### Table of minimum direct gap and effective electron mass for crystals that contain titanium

Below are 18 crystals that contain titanium. The minimum direct gap and effective electron mass in the table come from MS2 calculations run in VASP. All geometries come from an earlier relaxation with PBEsol. The mean atomic mass is given by the composition, so it does not come out of the calculations.

```
crystal             mean atomic mass (u)  minimum direct gap (eV)  electron mass (mₑ)
Mg2HfTiO6 (P4/mmm)                    37                      1.4                0.28
TiSiC2 (P3m1)                         25                      1.3                0.29
ZrTiSn2O6 (I4mm)                      47                      2.3                0.31
Sr2TiPbO6 (P4/mmm)                    53                      2.0                0.31
BaSrTi2O6 (P4mm)                      42                      2.6                0.61
Ba2HfTiO6 (P4/mmm)                    60                      2.8                0.64
Sr3HfTiO7 (I4mm)                      50                      2.5                0.70
TiSiSn2O8 (P3m1)                      37                      3.4                0.78
Ca2ZrTiO6 (P4mm)                      32                      3.5                0.79
La2Ti2O7 (Fd-3m)                      44                      3.3                0.92
Lu2Ti2O7 (Fd-3m)                      51                      3.0                0.93
Yb2Ti2O7 (Fd-3m)                      50                      3.0                0.99
Sc2Ti2O7 (Fd-3m)                      27                      2.7                1.10
TiO2 (P3_121)                         27                      3.9                1.19
TiGe2O6 (C2)                          32                      4.6                1.23
BaCaTi2O6 (I-42m)                     37                      2.4                1.23
Hf3TiO8 (P-43m)                       59                      3.9                2.19
TiSiO4 (P6_3mc)                       23                      4.5                2.98
```

Mg2HfTiO6 sits at the low end with an effective electron mass of 0.28 mₑ, and TiSiO4 at the high end with 2.98 mₑ. There is a tendency for the effective electron mass to be larger where the minimum direct gap is larger. Compare TiSiSn2O8 with BaCaTi2O6: at 3.4 eV against 2.4 eV, the minimum direct gap of TiSiSn2O8 is larger, while its effective electron mass of 0.78 mₑ is smaller than the 1.23 mₑ of BaCaTi2O6.